## Layer spacing and minimum direct gap of sheets that contain selenium

Calculation setup: r2SCAN+D3(BJ), code VASP 6.6.1. The table gives layer spacing and minimum direct gap for 16 sheets that contain selenium.

| crystal | form | layer spacing (Å) | minimum direct gap (eV) |
|---|---|---|---|
| PtSe2 | 2 layers | 5.389 | 1.2 |
| Pt4Se7S | 2 layers | 5.395 | 0.9 |
| Zr2TiSe6 | 2 layers | 6.144 | 0.4 |
| HfSeS | parallel, Se over Hf | 6.193 | 1.9 |
| WMo2Se3S3 | 2 layers | 6.415 | 1.4 |
| NbSeSBr2 | 2 layers | 6.489 | 1.4 |
| WMo2Se6 | 2 layers | 6.533 | 1.5 |
| W2TeSe3 | 2 layers | 6.952 | 1.4 |
| Ga2In2SeS3 | 2 layers | 8.089 | 2.0 |
| Ga4In2Se3S3 | 2 layers | 8.117 | 2.0 |
| In6Te2Se3S | 2 layers | 8.745 | 1.5 |
| In2SeS | parallel, S over Se | 9.050 | 1.8 |
| Sb2TeSeS | 3 layers | 9.730 | 0.5 |
| BiSb3Te3Se3 | 2 layers | 10.132 | 0.6 |
| Bi2Te2Se | 2 layers | 10.316 | 0.9 |
| BiSb3Te5Se | 2 layers | 10.329 | 0.6 |

- The layer spacing of Zr2TiSe6 (6.144 Å) is close to that of HfSeS (6.193 Å). Their minimum direct gap values, 0.4 eV and 1.9 eV, are not.
- Layer spacing and minimum direct gap show no clear relation in this table.
- The 3 crystals that contain antimony have a mean minimum direct gap of 0.6 eV, the rest a mean of 1.4 eV.